For 7 crystals of space group Pmma that contain copper, density and volume per atom were calculated with SevenNet-0, using SevenNet 0.13.0. Mean atomic masses come from the formulas, not from the calculations.

| crystal | density (g/cm³) | mean atomic mass (u) | volume per atom (Å³) |
|---|---|---|---|
| CuAu3Sn4 | 10.28 | 141 | 22.80 |
| CuAuSn2 | 9.57 | 124 | 21.60 |
| CuAg | 9.52 | 86 | 14.94 |
| InCu3O2 | 6.27 | 56 | 14.89 |
| AlCuPd2 | 8.98 | 76 | 14.02 |
| AlCu | 5.64 | 45 | 13.32 |
| ZnCu | 8.26 | 64 | 12.96 |

Where the density is higher, the volume per atom is usually larger too. An exception: AlCuPd2 has a higher density than InCu3O2 (8.98 g/cm³ against 6.27 g/cm³), while its volume per atom is smaller (14.02 Å³ against 14.89 Å³).

Density equals the mean atomic mass divided by the volume per atom. With mass in u and volume in Å³, multiplying by 1.6605 gives g/cm³. Volume per atom ranges from 12.96 Å³ for ZnCu to 22.80 Å³ for CuAu3Sn4. The density barely separates CuAuSn2 from CuAg (9.57 g/cm³, 9.52 g/cm³). The volume per atom does: 21.60 Å³ for CuAuSn2, 14.94 Å³ for CuAg.